## Calculated transverse speed of sound, longitudinal speed of sound, elastic constant C33 and Young's modulus of crystals that contain tellurium

The following table holds the transverse speed of sound, longitudinal speed of sound, elastic constant C33 and Young's modulus of 9 crystals that contain tellurium. All values come from calculations with PET-OMat-S in UPET.

| crystal | structure | transverse speed of sound (km/s) | longitudinal speed of sound (km/s) | C33 (GPa) | Young's modulus (GPa) |
|---|---|---|---|---|---|
| Hg4TeSe2S | P4/mmm | 1.387 | 2.8 | 76.06 | 47.19 |
| Sr3Te2Se | P-6m2 | 2.054 | 3.6 | 73.89 | 48.81 |
| Ge3TeSeS | P3m1 | 1.925 | 3.4 | 32.09 | 48.43 |
| CoPtTe2 | P-3m1 | 1.543 | 3.6 | 180.64 | 70.13 |
| Zn2AlAuTe4 | I-42m | 1.806 | 3.4 | 59.07 | 50.84 |
| Hg5Te4S | I4/mmm | 1.295 | 2.6 | 62.33 | 41.00 |
| Pb8Te4SeS3 | R-3m | 1.667 | 3.0 | 56.79 | 54.80 |
| Cd3Hg3Te5Se | P3m1 | 1.423 | 2.8 | 59.20 | 34.74 |
| SrHfSb2Te2 | P4mm | 1.746 | 3.2 | 74.80 | 57.27 |

The largest value of the transverse speed of sound belongs to Sr3Te2Se (2.054 km/s) and the smallest to Hg5Te4S (1.295 km/s). The longitudinal speed of sound and the transverse speed of sound tend to move together: where the longitudinal speed of sound is higher, the transverse speed of sound is usually higher too. CoPtTe2 departs from this tendency. Its longitudinal speed of sound is higher than that of Ge3TeSeS (3.6 km/s against 3.4 km/s), but its transverse speed of sound is lower (1.543 km/s against 1.925 km/s). The 3 crystals that contain mercury have a mean transverse speed of sound of 1.368 km/s, and the others have one of 1.790 km/s.